For 16 point defects in crystals that contain arsenic, the substitution energy, distance to the site's neighbours and change in volume per atom were calculated with PBE, using CP2K 2026.2, and the results are collected in the following table.

| crystal | crystal structure | defect | substitution energy (eV) | mean distance to neighbours (Å) | change in volume (%) |
|---|---|---|---|---|---|
| Al5GaAs3P3 | Cm | Sb-doped, cell of 24 atoms | 0.862 | 2.60 | 2.021 |
| Ga3Sb2As | P3m1 | Sn-doped, cell of 24 atoms | 0.817 | 2.85 | 2.886 |
| Ge3As4 | I-43d | Al-doped, cell of 28 atoms | -0.408 | 2.51 | -1.172 |
| Ga3AsP2 | P3m1 | S-doped, cell of 24 atoms | 0.398 | 2.52 | 1.638 |
| Al2InAsP2 | Imm2 | Cd-doped, cell of 30 atoms | 0.784 | 2.62 | -0.259 |
| GaInAs2 | P-4m2 | Mg-doped, cell of 32 atoms | 0.006 | 2.61 | -0.532 |
| RbSn2AsBr2 | P-6m2 | Cl-doped, cell of 24 atoms | -0.273 | 3.31 | -0.896 |
| In5As2P3 | R3m | Ge-doped, cell of 30 atoms | 1.270 | 2.64 | -0.054 |
| Al3SbAs2 | I-4m2 | Sn-doped, cell of 30 atoms | 1.393 | 2.64 | 0.203 |
| In3AsPN | P3m1 | C-doped, cell of 24 atoms | 1.704 | 2.31 | -0.297 |
| VBi2AsO8 | I-4 | Pb-doped, cell of 24 atoms | 1.179 | 2.51 | 0.342 |
| Na3AsS4 | I-43m | Si-doped, cell of 32 atoms | -1.185 | 2.15 | -1.182 |
| Al5GaAs6 | Pmm2 | P-doped, cell of 24 atoms | -0.247 | 2.41 | -1.020 |
| NiAsSe | P2_13 | P-doped, cell of 24 atoms | 0.121 | 2.37 | -1.622 |
| RuAs2 | Pnnm | Si-doped, cell of 24 atoms | 0.699 | 2.47 | -0.421 |
| Al2SbAs | P-4m2 | S-doped, cell of 32 atoms | 0.355 | 2.52 | -0.296 |

The highest substitution energy in the table is found for C-doped In3AsPN, at 1.704 eV, and the lowest substitution energy for Si-doped Na3AsS4, at -1.185 eV. If the crystals are compared pairwise, the one with the higher substitution energy mostly also has the larger change in volume per atom. An exception to this is found in C-doped In3AsPN and S-doped Ga3AsP2. The substitution energy of C-doped In3AsPN is higher (1.704 eV against 0.398 eV), yet its change in volume per atom is smaller, at -0.297 % compared with 1.638 %. Averaged over the 5 crystals that contain phosphorus, the substitution energy comes to 1.004 eV, against 0.223 eV for the crystals that do not.